For 19 films that contain magnesium, minimum direct gap, ionisation energy and mean nearest-neighbour distance as calculated with PBEsol using VASP 6.6.1.

| crystal | crystal structure | film | minimum direct gap (eV) | ionisation energy (eV) | mean nearest-neighbour distance (Å) |
|---|---|---|---|---|---|
| MgSiO3(100) | C2/m | 6.2 Å | 5.03 | 7.758 | 1.7174 |
| MgWO4(001) | P2/c | 9.9 Å | 3.31 | 7.190 | 1.8527 |
| MgZn2S3(11-20) | R3m | 3.8 Å | 3.25 | 6.445 | 2.2617 |
| MgSe(110) | zinc blende | 12.6 Å | 2.70 | 6.312 | 2.5316 |
| MgZnCd2S4(010) | Cm | 6.0 Å | 2.45 | 6.181 | 2.3647 |
| MgZnSe2(10-10) | P6_3mc | 3.5 Å | 2.49 | 5.976 | 2.3963 |
| MgZn3CdSe5(11-20) | R3m | 4.1 Å | 2.47 | 5.955 | 2.4026 |
| MgZnSeS(11-20) | R3m | 6.0 Å | 2.47 | 5.900 | 2.3552 |
| MgZn3O4(010) | Cm | 8.1 Å | 1.69 | 5.898 | 1.9206 |
| Mg2Si2SO5(100) | – | 12 Å, S at the surface | 2.43 | 5.864 | 1.7530 |
| Mg5Zn5Te4Se6(11-20) | – | 10 Å, Te at the surface | 2.21 | 5.748 | 2.4939 |
| MgScGaO4(11-20) | R3m | 8.2 Å | 3.05 | 5.701 | 1.9327 |
| Mg3Te2S(11-20) | P3m1 | 10.9 Å | 2.26 | 5.697 | 2.5782 |
| MgZnHgTe3(100) | Imm2 | 8.9 Å | 1.31 | 5.252 | 2.6833 |
| Mg5ZnO6(100) | C2/m | 6.3 Å | 3.21 | 5.064 | 2.0946 |
| Mg2ZnS3(11-20) | P-3m1 | 9.1 Å | 0.98 | 5.022 | 2.4159 |
| MgZnO2(010) | C2/m | 6.0 Å | 1.02 | 4.925 | 1.9947 |
| MgSnO2(010) | P2_1/m | 7.0 Å | 1.72 | 4.626 | 2.0225 |
| Mg2SiSnN4(100) | I-4 | 4.7 Å | 1.02 | 4.439 | 1.8979 |

Ionisation energy and minimum direct gap tend to rise together in this table. Against the trend, MgZnCd2S4(010) has a higher ionisation energy than Mg5ZnO6(100), 6.181 eV against 5.064 eV, while its minimum direct gap of 2.45 eV is smaller than the 3.21 eV of Mg5ZnO6(100).

The highest ionisation energy belongs to MgSiO3(100) at 7.758 eV, the lowest ionisation energy to Mg2SiSnN4(100) at 4.439 eV. Ionisation energy hardly separates Mg5ZnO6(100) and Mg2ZnS3(11-20) (5.064 eV, 5.022 eV), but minimum direct gap does (3.21 eV, 0.98 eV).